Table of electron affinity, minimum direct gap and ionisation energy for single layers

The table below lists the electron affinity, minimum direct gap and ionisation energy of 10 single layers, all calculated with LAK in VASP. All structures had first been relaxed using PBE, and these calculations start from the relaxed geometries.

```
crystal	electron affinity (eV)	minimum direct gap (eV)	ionisation energy (eV)
Zn2BrN	3.4	1.012	4.40
Sc4Se3O3	4.6	1.355	5.84
BiSbSe3	4.7	1.470	5.77
ZrHf3S8	5.1	1.813	6.91
Sb2S3	4.0	1.837	5.64
AsI3	3.9	2.549	6.42
InAgI2	3.2	2.587	5.69
SbI3	3.8	2.607	6.35
MoO3	6.6	3.228	8.88
SrBi2O4	1.8	3.299	4.91
```

In this set, MoO3 stands at the top in ionisation energy, with 8.88 eV, and Zn2BrN at the bottom, with 4.40 eV. Crystals with a higher ionisation energy tend to have a larger electron affinity as well, although the relation is not strict. A case that does not fit is that of AsI3 and BiSbSe3. The ionisation energy is 6.42 eV for AsI3 and 5.77 eV for BiSbSe3, and the electron affinity is 3.9 eV and 4.7 eV, so the crystal with the higher ionisation energy here has the smaller electron affinity.